The following table collects calculated volume per atom, formation energy and density of states near the Fermi level for 7 crystals of space group I-4m2. We obtain them with SCAN in VASP.

\begin{tabular}{lrrr}
\hline
crystal & volume per atom (Å³) & formation energy (eV/atom) & DOS within 0.2 eV of the Fermi level (states/eV per atom) \\
\hline
SiGe & 16.6 & 0.416 & 0.3 \\
In5As2N3 & 20.0 & 0.008 & 0.1 \\
Mo3Ge5Sn2 & 23.5 & 0.569 & 0.7 \\
SiPb & 23.8 & 0.619 & 0.4 \\
GaPb & 25.2 & 0.181 & 0.5 \\
Ge5Sn2Pb3 & 30.6 & 0.151 & 0.1 \\
Ge5SnPb4 & 31.2 & 0.181 & 0.2 \\
\hline
\end{tabular}

When we move to crystals whose density of states near the Fermi level is higher, the formation energy mostly becomes higher too. The tendency does not hold for GaPb and SiGe. Although GaPb has a higher density of states near the Fermi level (0.5 states/eV per atom against 0.3 states/eV per atom), its formation energy is lower than that of SiGe (0.181 eV/atom against 0.416 eV/atom).